**Numerical experiment: band gap and effective electron mass of crystals that contain zinc**

The following table gives the band gap and effective electron mass of 8 crystals that contain zinc. The values are results of LDA calculations carried out in CP2K 2026.2. The crystal structures had been relaxed beforehand with HSE06.

| crystal | structure | band gap (eV) | electron mass (mₑ) |
|---|---|---|---|
| Zn4CdTeSe4 | Imm2 | 0.414 | 0.06 |
| ZnSe | zinc blende | 0.969 | 0.08 |
| ZnS | zinc blende | 1.771 | 0.15 |
| Zn2GaNO2 | Cmc2_1 | 1.075 | 0.15 |
| Zn2HgS3 | P1 | 0.569 | 0.19 |
| ZnAlNO | Pca2_1 | 2.228 | 0.29 |
| MgZn3C4N8 | R-3m | 1.954 | 0.61 |
| Mg3ZnC4N8 | R-3m | 2.417 | 0.62 |

Sorting the table by effective electron mass shows the band gap increasing for the most part. An exception is Zn2HgS3: its effective electron mass is larger than that of ZnS (0.19 mₑ against 0.15 mₑ), yet its band gap is smaller (0.569 eV against 1.771 eV). The 4 crystals that contain nitrogen have a mean band gap of 1.918 eV, the remainder one of 0.931 eV. The band gap ranges from 0.414 eV for Zn4CdTeSe4 to 2.417 eV for Mg3ZnC4N8.